This table collects calculated band gaps for 7 crystals that contain barium, obtained with PBEsol in Elk. These calculations start from structures relaxed with another method, LDA. The mean atomic mass is not a calculated result but follows from the formula.

| crystal | structure | mean atomic mass (u) | band gap (eV) |
|---|---|---|---|
| BaSrZrSnO6 | F-43m | 53 | 4.50 |
| Ba2ZrSnO6 | Fm-3m | 58 | 4.33 |
| BaZrO3 | cubic perovskite | 55 | 3.21 |
| Ba2TiSnO6 | Fm-3m | 54 | 3.14 |
| Ba2ScTaO6 | P4/mmm | 60 | 1.05 |
| Ba2TiSbS6 | P-3m1 | 64 | 0.00 |
| Ba2TiNbS6 | P-3m1 | 61 | 0.00 |

For the 3 crystals that contain zirconium, the mean band gap comes to 4.01 eV. The remaining crystals average 1.05 eV. Where the mean atomic mass is higher, the band gap is usually smaller. Ba2ZrSnO6 has a higher mean atomic mass than Ba2TiSnO6 (58 u against 54 u), yet its band gap is larger: 4.33 eV against 3.14 eV.